**Table of formation energy, mean nearest-neighbour distance and density for crystals that contain rhodium**

The table below lists the formation energy, mean nearest-neighbour distance and density of 7 crystals that contain rhodium, as calculated with MS2 in GPAW. No calculation is involved in the mean atomic mass, which is determined by the formula.

```
crystal,structure,mean atomic mass (u),formation energy (eV/atom),mean nearest-neighbour distance (Å),density (g/cm³)
ZrRhAs,half-Heusler,90,-1.044,2.62,8.06
HfRhAs,half-Heusler,119,-0.952,2.61,10.85
TiRhAs,half-Heusler,75,-0.903,2.53,7.50
Zr3Al3Cu2Rh,P-62m,65,-0.616,2.60,6.47
TaRh,P4/mmm,142,-0.477,2.78,15.25
Mg2AgRh,Heusler,65,-0.328,2.75,6.71
Au3Rh,Cu3Au type,173,0.171,2.85,17.68
```

The densities roughly follow the mean nearest-neighbour distances, with the higher densities found mostly among the crystals of larger mean nearest-neighbour distance. Compare Mg2AgRh and HfRhAs: the mean nearest-neighbour distance is larger for Mg2AgRh (2.75 Å against 2.61 Å), whereas the density of Mg2AgRh is lower (6.71 g/cm³ against 10.85 g/cm³). This does not follow the tendency.

The smallest mean nearest-neighbour distance was calculated for TiRhAs, 2.53 Å, whereas Au3Rh reaches the largest mean nearest-neighbour distance in the set, 2.85 Å. No steady trend of the mean nearest-neighbour distance is observed on going down the group in TiRhAs 2.53 Å, ZrRhAs 2.62 Å, HfRhAs 2.61 Å.